Results for films with (010) faces: surface energy and mean nearest-neighbour distance

The table below lists the surface energy and mean nearest-neighbour distance of 7 films with (010) faces, calculated with rigid-ion Morse in LAMMPS.

| crystal | crystal structure | film | surface energy (J/m²) | mean nearest-neighbour distance (Å) |
|---|---|---|---|---|
| Mg3Zn2O5(010) | Immm | 8.6 Å | 1.067 | 2.10 |
| Mg2ZnO3(010) | Immm | 8.5 Å | 1.075 | 2.10 |
| SrZnO2(010) | Pnma | 8.3 Å | 1.371 | 2.07 |
| TiSiO4(010) | Cmmm | 12.5 Å | 1.685 | 1.80 |
| GeSnO4(010) | Cmmm | 13.3 Å | 1.891 | 1.90 |
| ZrTiO4(010) | P2_12_12 | 10.3 Å | 1.930 | 1.94 |
| Si3GeO8(010) | Cmmm | 9.1 Å | 1.953 | 1.75 |

- Among these crystals, Si3GeO8(010) has the highest surface energy, at 1.953 J/m², and Mg3Zn2O5(010) the lowest, at 1.067 J/m².
- The surface energy and the mean nearest-neighbour distance tend to move in opposite directions: where the surface energy is higher, the mean nearest-neighbour distance is mostly smaller.
- One counterexample is ZrTiO4(010), whose surface energy of 1.930 J/m² is higher than that of TiSiO4(010) (1.685 J/m²). Its mean nearest-neighbour distance of 1.94 Å is nevertheless larger than the 1.80 Å found for TiSiO4(010).
- A mean surface energy of 1.171 J/m² is found for the 3 crystals that contain zinc, compared with 1.865 J/m² for the rest.